Crystals that contain fluorine compared by band gap and net spin moment per atom

Here we give calculated band gap and net spin moment per atom for 9 crystals that contain fluorine. All values come from rSCAN runs in VASP 6.6.1. Geometries were relaxed with PBE before the runs reported here.

```
crystal	band gap (eV)	net moment per atom (μB)
CoNiCl2F2 (Cmmm)	0.877	0.167
RbKCo2F6 (Fm-3m)	0.000	0.000
MnCoCl2F2 (Cmmm)	0.938	0.333
CrCoCl2F2 (Cmmm)	0.000	0.167
RbKMn2F6 (Fm-3m)	3.619	0.000
BaMnSbF (P4/nmm)	1.021	0.000
K2NiF4 (I4/mmm)	2.477	0.286
K2NaMoF6 (Fm-3m)	2.912	0.300
DyBi2O4F (P4/mmm)	0.176	0.625
```

In this table, net spin moment per atom and band gap show no clear relation. The 4 crystals that contain potassium have a mean band gap of 2.252 eV, the others 0.602 eV.